For 8 films that contain palladium I calculated the surface energy and density of states near the Fermi level with LDA, using Quantum ESPRESSO 7.5, and collected the results in the table below.

| crystal | crystal structure | film | surface energy (J/m²) | DOS within 0.2 eV of the Fermi level (states/eV per atom) |
|---|---|---|---|---|
| AuPd(11-20) | R-3m | 7.0 Å | 1.861 | 0.8 |
| NiPdSi2(010) | Pmn2_1 | 16.0 Å | 2.084 | 0.4 |
| PdSe2(001) | Pa-3 | 6.1 Å | 0.431 | 0.2 |
| Pd3Ir(10-10) | P-3m1 | 9.4 Å | 2.144 | 1.7 |
| Cu3PdAs2(001) | P-4m2 | 5.9 Å | 1.004 | 0.7 |
| MnPdGe(10-10) | P-62m | 4.0 Å | 1.752 | 0.7 |
| Pd2Pt4Ge3(010) | Amm2 | 11.6 Å | 1.740 | 0.3 |
| Co2Pd(11-20) | CdI2 type | 3.8 Å | 2.548 | 1.2 |

Looking down the columns, crystals with a higher surface energy usually also show a higher density of states near the Fermi level. NiPdSi2(010) and Cu3PdAs2(001) go against the trend. The surface energy is higher for NiPdSi2(010) (2.084 J/m² versus 1.004 J/m²), but the density of states near the Fermi level of NiPdSi2(010) (0.4 states/eV per atom) is lower than that of Cu3PdAs2(001) (0.7 states/eV per atom). If you sort by surface energy, Co2Pd(11-20) comes out on top with 2.548 J/m² and PdSe2(001) at the bottom with 0.431 J/m².